The table below lists the formation energy, volume per atom and maximum atomic spin moment of 13 crystals that contain indium, as calculated with PBE in VASP 6.6.1. The mean atomic mass is not a calculated result. It follows directly from the chemical formula. Not every crystal considered here is necessarily one that can be made. Calculations of this kind do not decide that, and some of the crystals exist only on paper.

| crystal | formation energy (eV/atom) | mean atomic mass (u) | volume per atom (Å³) | max. spin moment of an atom (μB) |
|---|---|---|---|---|
| Gd3InC (Pm-3m) | -0.493 | 119.7 | 24.69 | 6.8 |
| Lu2InFe2 (P4/mbm) | -0.176 | 115.3 | 19.69 | 1.9 |
| La11Mn4Ga4In5 (Cmmm) | -0.299 | 108.4 | 26.83 | 3.2 |
| SrIn4Ni (Cmcm) | -0.314 | 100.9 | 24.20 | 0.0 |
| InNiSb (Pna2_1) | -0.084 | 98.4 | 21.31 | 0.0 |
| Zr2VIn2 (P4/mbm) | 0.006 | 92.6 | 21.96 | 2.2 |
| InNi3Sn (Pnma) | -0.186 | 81.9 | 15.30 | 0.0 |
| MnInNi2 (Heusler) | -0.099 | 71.8 | 13.92 | 3.6 |
| Cr10In2Ge3Sn (Fmm2) | 0.265 | 67.9 | 15.17 | 2.7 |
| InCo4P (P-6m2) | 0.155 | 63.6 | 12.29 | 1.2 |
| ZnIn4CuO8 (F-43m) | -1.333 | 51.2 | 13.25 | 0.6 |
| Mg4InFe (Cmcm) | 0.137 | 44.6 | 20.77 | 2.4 |
| GaInCu2O5 (P6_3/mmc) | -1.103 | 43.5 | 12.09 | 0.6 |

The values of maximum atomic spin moment do not follow those of volume per atom in any recognizable pattern here.